### Crystals of space group Pm-3m compared by formation energy and mean nearest-neighbour distance

Calculated with PBEsol in VASP, the formation energy and mean nearest-neighbour distance of 14 crystals of space group Pm-3m are collected in the table below. Mean atomic masses were derived from the formulas, not obtained from the calculations.

\begin{tabular}{lrrr}
\hline
crystal & mean atomic mass (u) & formation energy (eV/atom) & mean nearest-neighbour distance (Å) \\
\hline
VGaCo2 & 59.6 & -0.290 & 2.44 \\
CaC6 & 16.0 & 1.912 & 1.55 \\
Ti3NiSi8 & 35.6 & -0.184 & 2.33 \\
Sc3MoN & 49.0 & -0.598 & 2.35 \\
ZrTi3C4 & 35.4 & -0.843 & 2.20 \\
ScZr3S4 & 55.9 & -1.639 & 2.58 \\
Na4HCl3 & 24.9 & -1.391 & 2.75 \\
Mn3InN & 58.7 & -0.253 & 2.07 \\
Pb4Te3S & 155.5 & -0.356 & 3.16 \\
GdB6 & 31.7 & -0.456 & 1.82 \\
La3GaN4 & 67.8 & -0.851 & 2.55 \\
CaB6 & 15.0 & -0.391 & 1.86 \\
LaY3Se4 & 90.2 & -1.868 & 2.89 \\
SrMg3Se4 & 59.6 & -1.331 & 2.85 \\
\hline
\end{tabular}

By and large, mean nearest-neighbour distance increases along with mean atomic mass across these crystals. Compare Mn3InN with Na4HCl3. The mean atomic mass of Mn3InN is higher (58.7 u against 24.9 u), yet its mean nearest-neighbour distance (2.07 Å) is smaller than that of Na4HCl3 (2.75 Å).